# Table of refractive index and band gap for crystals that contain oxygen

This table gives the refractive index and band gap of 7 crystals that contain oxygen, as obtained from PBE+D3(BJ) calculations carried out in Quantum ESPRESSO. We did not relax the structures again. They had already been relaxed with PBE.

```
crystal,long-wavelength refractive index,band gap (eV)
LiNO3 (R3m),1.51,2.578
RbClO3 (R3m),1.52,5.277
NaHO (P2_1/m),1.53,2.883
LiAlO2 (R-3m),1.76,6.184
AgNO3 (R3m),1.82,1.719
SiPbO3 (cubic perovskite),2.42,1.304
AlAgO2 (R-3m),2.43,0.798
```

Of all entries, AlAgO2 shows the highest refractive index, at 2.43, while LiNO3 shows the lowest refractive index, at 1.51. In most cases, a larger band gap goes together with a lower refractive index. A comparison of LiAlO2 with LiNO3 runs against this tendency: LiAlO2 has a larger band gap (6.184 eV against 2.578 eV), and yet its refractive index, 1.76, is higher than the 1.51 of LiNO3.